For 7 crystals of two elements, the Debye temperature and longitudinal speed of sound were calculated with PBE+D3(BJ) using the unnamed code. The results are given in the table. The mean atomic mass in the table is determined by the composition alone and is not an output of the calculations.

```
crystal    structure  elastic Debye temperature (K)  longitudinal speed of sound (km/s)  mean atomic mass (u)
PtPb2          P-3m1                            116                                 2.3                   203
HgSe        wurtzite                            134                                 2.8                   140
PtSn2          P-3m1                            169                                 3.0                   144
CdSe       NiAs type                            168                                 3.5                    96
ZnO      zinc blende                            383                                 5.8                    41
ZnO         wurtzite                            387                                 5.8                    41
FeSe2           Pa-3                            500                                 6.1                    71
```

- A higher longitudinal speed of sound is mostly accompanied by a higher Debye temperature in this table.
- Compared with PtSn2, CdSe has a higher longitudinal speed of sound (3.5 km/s against 3.0 km/s) and nevertheless a lower Debye temperature (168 K against 169 K).
- The longitudinal speed of sound ranges from 2.3 km/s for PtPb2 to 6.1 km/s for FeSe2.